### Computed values of lattice parameter a and Fermi velocity for crystals of the NiAs type

For 6 crystals of the NiAs type, the lattice parameter a and Fermi velocity were obtained from mBEEF calculations carried out with VASP 6.6.1, and the results are collected in the following table. The mean atomic mass is obtained from the formula, not from the computational results.

```
crystal	a (Å)	mean atomic mass (u)	mean Fermi velocity (×10⁵ m/s)
NbN	2.9558	53.46	4.574
TiS	3.2543	39.96	2.748
VS	3.1635	41.50	3.589
TaS	3.2161	106.50	6.492
CoS	3.2900	45.50	4.328
PdGe	3.6719	89.53	8.033
```

A higher mean atomic mass is usually accompanied by a higher Fermi velocity in this table. Not every crystal fits. TaS has a higher mean atomic mass than PdGe (106.50 u against 89.53 u), but a lower Fermi velocity (6.492 ×10⁵ m/s against 8.033 ×10⁵ m/s). The Fermi velocity is highest for PdGe, with 8.033 ×10⁵ m/s, and lowest for TiS, with 2.748 ×10⁵ m/s.